### Bulk modulus, shear modulus and Poisson's ratio of crystals of space group Cm

For 9 crystals of space group Cm, the bulk modulus, shear modulus and Poisson's ratio were calculated with MACE-MPA-0. The program used was MACE. The table below shows the results. Only the mean atomic mass does not come from the calculations. It is computed from the formula.

| crystal | bulk modulus (GPa) | mean atomic mass (u) | shear modulus (GPa) | Poisson's ratio |
|---|---|---|---|---|
| AlGa2InSb4 | 47 | 96.0 | 23 | 0.2859 |
| AlGa4As5 | 68 | 68.0 | 34 | 0.2882 |
| CaMgMn3O8 | 119 | 27.5 | 50 | 0.3147 |
| AlGaIn4As6 | 56 | 83.8 | 23 | 0.3166 |
| AlGa2Sb3As4P2 | 51 | 74.4 | 21 | 0.3174 |
| MgCdSn2O6 | 66 | 47.0 | 27 | 0.3205 |
| MnCo2Ni4PtB8 | 242 | 43.1 | 88 | 0.3388 |
| MgZn2CuO4 | 120 | 35.3 | 33 | 0.3744 |
| In2Ni3Au2 | 90 | 114.2 | 23 | 0.3845 |

Of all crystals in the table, MnCo2Ni4PtB8 has the highest bulk modulus and AlGa2InSb4 the lowest. The bulk modulus and the shear modulus tend to rise together: a higher bulk modulus usually goes with a higher shear modulus. In2Ni3Au2 and MgCdSn2O6 do not follow this tendency. In2Ni3Au2 has the higher bulk modulus (90 GPa against 66 GPa), but its shear modulus is lower (23 GPa against 27 GPa). For the 4 crystals that contain gallium, the mean bulk modulus is 56 GPa, compared with 127 GPa for the others.